## Table of surface energy and mean nearest-neighbour distance, films that contain tantalum

Below are 11 films that contain tantalum. For each, surface energy and mean nearest-neighbour distance were calculated with SevenNet-l3i5, using SevenNet.

| crystal | crystal structure | film | surface energy (J/m²) | mean nearest-neighbour distance (Å) |
|---|---|---|---|---|
| TaNb(110) | CsCl type | 13.9 Å | 1.92 | 2.80 |
| HfTaSi(110) | Fmmm | 8.9 Å | 2.12 | 2.67 |
| TaNbO5(010) | P2_1/m | 3.8 Å | 0.54 | 1.86 |
| TaNbN2(100) | Imm2 | 8.9 Å | 2.62 | 2.16 |
| TaMo4(010) | Fmmm | 6.7 Å | 2.28 | 2.70 |
| LuTaO4(010) | C2/c | 16.3 Å | 1.29 | 1.95 |
| TaNbC2(11-20) | R-3m | 9.4 Å | 2.44 | 2.17 |
| TaInSe2(11-20) | P-6m2 | 10.2 Å | 0.67 | 2.68 |
| Hf2TaC3(10-10) | P-3m1 | 5.6 Å | 3.41 | 2.13 |
| TaNb3O8(010) | Cmmm | 3.5 Å | 1.14 | 1.99 |
| TaSi2(0001) | P6_222 | 6.6 Å | 1.73 | 2.61 |

The surface energy and the mean nearest-neighbour distance show no clear relation in this table. TaNb(110) has the largest mean nearest-neighbour distance in the table, 2.80 Å. The smallest mean nearest-neighbour distance belongs to TaNbO5(010), with 1.86 Å.